For 9 crystals that contain niobium, the formation energy, density and mean nearest-neighbour distance were calculated with PBE using Quantum ESPRESSO, and the results are given below. The mean atomic mass is not a calculated result but follows from the formula.

\begin{tabular}{lrrrrr}
\hline
crystal & structure & formation energy (eV/atom) & density (g/cm³) & mean nearest-neighbour distance (Å) & mean atomic mass (u) \\
\hline
Ta5NbW6 & Cm & -0.0689 & 17.1 & 2.7564 & 175.1 \\
NbW & Cmme & -0.0354 & 13.5 & 2.7596 & 138.4 \\
NbMo4 & I4/mmm & 0.2831 & 9.5 & 2.6571 & 95.3 \\
TaNbN2 & P31m & -1.1833 & 10.9 & 2.0901 & 75.5 \\
Nb4Si3C & Pm-3m & -0.0455 & 6.2 & 2.4998 & 58.5 \\
Nb2MoN3 & P-3m1 & -0.6759 & 8.4 & 2.1888 & 54.0 \\
Zr2Nb3N5 & R-3m & -1.3057 & 7.8 & 2.2338 & 53.1 \\
TiNb5N6 & Cmmm & -1.1212 & 7.8 & 2.1703 & 49.7 \\
MgNbO3 & cubic perovskite & -2.1603 & 4.3 & 2.1616 & 33.0 \\
\hline
\end{tabular}

The formation energy ranges from -2.1603 eV/atom for MgNbO3 to 0.2831 eV/atom for NbMo4. The formation energy generally follows the mean nearest-neighbour distance: a larger mean nearest-neighbour distance mostly comes with a higher formation energy. Against this tendency, Zr2Nb3N5 combines a larger mean nearest-neighbour distance than TiNb5N6 (2.2338 Å against 2.1703 Å) with a formation energy that is lower (-1.3057 eV/atom against -1.1212 eV/atom). In mean nearest-neighbour distance, TiNb5N6 and MgNbO3 are close, at 2.1703 Å and 2.1616 Å, yet in formation energy they are well apart, at -1.1212 eV/atom and -2.1603 eV/atom. Compared with measurement, PBE usually gives slightly larger volumes and therefore slightly lower densities.